The table lists 8 crystals that contain lead together with their mean nearest-neighbour distance and density, calculated with CHGNet 0.3.0+D3(BJ) in the chgnet package. No calculation enters the mean atomic mass, which is given by the formula of each crystal.

```
crystal           structure  mean nearest-neighbour distance (Å)  mean atomic mass (u)  density (g/cm³)
Ba2TiPbO6             Fm-3m                               2.1873                  62.6            7.234
PbZrO3                 Amm2                               2.1100                  69.3            7.684
PbF4                   C2/c                               2.1261                  56.6            7.220
Sr2SnPbO6              C2/m                               2.1715                  59.7            6.916
PbO                    Pbcm                               2.2878                 111.6            9.817
ZnPbI4                 P3m1                               3.0413                 130.0            6.060
ZrAl2PbO6             I-42m                               2.0000                  44.8            7.140
CsPbBr3    cubic perovskite                               3.2232                 116.0            4.563
```

Crystals with a larger mean nearest-neighbour distance tend to have a higher mean atomic mass as well. An exception is Sr2SnPbO6 compared with PbZrO3. Although Sr2SnPbO6 has the larger mean nearest-neighbour distance, 2.1715 Å against 2.1100 Å, its mean atomic mass of 59.7 u is lower than the 69.3 u of PbZrO3. The mean nearest-neighbour distance ranges from 2.0000 Å for ZrAl2PbO6 to 3.2232 Å for CsPbBr3.